I ran PET-OMAD-S calculations in UPET for 12 crystals that contain lead, and the table collects their elastic constant C11, elastic constant C12 and elastic constant C13.

```
crystal	C11 (GPa)	C12 (GPa)	C13 (GPa)
Na2Li4HgPb (P4/mmm)	45.2	2.1	15.42
GeSnPb4 (P3m1)	46.1	26.7	23.29
BePbSeS (P3m1)	73.4	27.0	20.37
Li2PbBiSb (P4mm)	26.8	34.4	28.58
Ge4SnPb4C (R3m)	73.0	36.0	28.49
SiGe2Pb (R3m)	80.3	39.8	36.61
Cd2Pb3Te2S3 (R3m)	79.6	44.8	44.26
Hg4PbSe2S3 (I4mm)	84.3	48.7	44.07
Si2SnPbC2 (P3m1)	179.4	59.8	28.41
Sn4PbS5 (I4/mmm)	93.5	69.9	15.90
Zn2PbN2 (P-3m1)	188.9	80.1	86.10
Ta2PbO6 (P-31m)	227.3	120.7	56.66
```

On the whole, elastic constant C11 rises with elastic constant C12 in this table, with some exceptions. Li2PbBiSb does not fit the trend. Compared with GeSnPb4, its elastic constant C12 is higher (34.4 GPa against 26.7 GPa), while its elastic constant C11 is lower (26.8 GPa against 46.1 GPa). Of all entries, Ta2PbO6 has the highest elastic constant C12, at 120.7 GPa, and Na2Li4HgPb has the lowest, at 2.1 GPa. These calculations say nothing about whether every crystal listed here can actually be made, and some are known only on paper.